# Calculated effective hole mass, effective electron mass and band gap for crystals that contain nitrogen

This page collects the effective hole mass, effective electron mass and band gap of 10 crystals that contain nitrogen, as calculated with optB86b-vdW in VASP. Before these calculations, all structures had been relaxed using PBEsol. The column for mean atomic mass is derived from the formula alone and is not a calculated result.

```
crystal,hole mass (mₑ),electron mass (mₑ),band gap (eV),mean atomic mass (u)
Ge2N2O (Cc),1.880,0.310,2.520,37.9
Al4GaInN6 (Cm),0.903,0.274,2.370,31.4
Mg2GeSnN4 (Pc),0.531,0.205,1.848,37.0
ScInN2 (I4_1/amd),0.533,0.214,1.585,46.9
AlGa4InN6 (Cm),0.497,0.171,1.451,42.1
ScInN2 (R3m),0.940,0.206,1.321,46.9
Li9P2N (R-3m),0.953,0.379,1.005,11.5
InAlN2 (R3m),0.357,0.138,0.887,42.5
Lu3InN4 (I4/mmm),0.304,0.228,0.680,87.0
YScAlN3 (I4mm),0.404,0.205,0.365,33.8
```

The effective hole mass is largest for Ge2N2O and smallest for Lu3InN4, at 1.880 mₑ and 0.304 mₑ respectively. There is a general tendency here: where the effective electron mass is larger, the effective hole mass is usually larger as well. One exception is Lu3InN4 against Mg2GeSnN4: Lu3InN4 has the larger effective electron mass (0.228 mₑ against 0.205 mₑ), yet its effective hole mass is smaller, at 0.304 mₑ compared with 0.531 mₑ.